**Table of degree of spin polarisation near the Fermi level, density of states near the Fermi level and maximum atomic spin moment for crystals that contain cobalt**

For 10 crystals that contain cobalt, the degree of spin polarisation near the Fermi level, density of states near the Fermi level and maximum atomic spin moment were calculated with PBEsol, using Quantum ESPRESSO, and are collected in the table below. The mean atomic mass is not a result of the calculations. It follows directly from the chemical formula.

```
crystal            mean atomic mass (u)  degree of spin polarisation (%)  DOS within 0.2 eV of the Fermi level (states/eV per atom)  max. spin moment of an atom (μB)
CrCo2Si (Heusler)                  49.5                               96                                                       0.56                             1.867
FeCo2Ni4Au (Pmm2)                  75.7                               69                                                       1.02                             2.706
CoAg (Cmmm)                        83.4                               68                                                       0.95                             1.799
CoCuPt (P3m1)                     105.9                               62                                                       0.91                             1.835
FeCo (Cm)                          57.4                               62                                                       0.76                             2.652
LiCoO2 (P4/mmm)                    24.5                               59                                                       0.72                             1.783
MnFeCoNi5 (Pmmm)                   57.9                               25                                                       0.79                             2.979
AlCoRu (Cmcm)                      62.3                               19                                                       0.91                             1.616
CoIr2Ru3 (P-3m1)                  124.4                               10                                                       1.05                             1.442
Co3Se4 (C2/m)                      70.4                                4                                                       0.77                             0.072
```

On the whole, the maximum atomic spin moment and the degree of spin polarisation near the Fermi level rise together: where the maximum atomic spin moment is larger, the degree of spin polarisation near the Fermi level is mostly higher too. Compare MnFeCoNi5 with CoAg: the maximum atomic spin moment is larger for MnFeCoNi5 (2.979 μB) than for CoAg (1.799 μB), while the degree of spin polarisation near the Fermi level of MnFeCoNi5 (25 %) is lower than that of CoAg (68 %). This is an exception to the tendency. The degree of spin polarisation near the Fermi level ranges from 4 % for Co3Se4 to 96 % for CrCo2Si.